Calculated minimum direct gap and volume per atom of crystals of three elements

Calculated values of the minimum direct gap and volume per atom for 11 crystals of three elements are summarized below. The calculations used TPSS as implemented in VASP. The column for the mean atomic mass is derived from the formula rather than from the calculations.

```
crystal                    minimum direct gap (eV)  volume per atom (Å³)  mean atomic mass (u)
MgSO4 (I-4)                                   5.96                  18.0                 20.06
YAlO3 (R-3c)                                  5.18                  10.2                 32.78
YAlO3 (I4/mcm)                                3.73                  10.1                 32.78
AlB3N4 (P-43m)                                3.62                   7.1                 14.43
SnSiO4 (P2_1/c)                               2.15                   9.9                 35.13
MgZnTe2 (P3m1)                                1.44                  31.7                 86.22
NaCu3O2 (R-3m)                                1.27                  14.8                 40.94
MgZrO3 (cubic perovskite)                     1.18                  13.8                 32.71
Al3SbP2 (Imm2)                                0.76                  23.4                 44.11
Zn2TeS (R3m)                                  0.49                  24.0                 72.60
SrCd2As2 (P-3m1)                              0.23                  26.2                 92.46
```

As a rule, though not without exceptions, the crystals with the larger minimum direct gaps show the lower mean atomic masses. An example that departs from the trend is SnSiO4. Its minimum direct gap of 2.15 eV lies above the 1.18 eV of MgZrO3, yet its mean atomic mass is higher: 35.13 u against 32.71 u. Taking only the 6 crystals that contain oxygen, the mean minimum direct gap comes to 3.25 eV. Over all other entries it is 1.31 eV.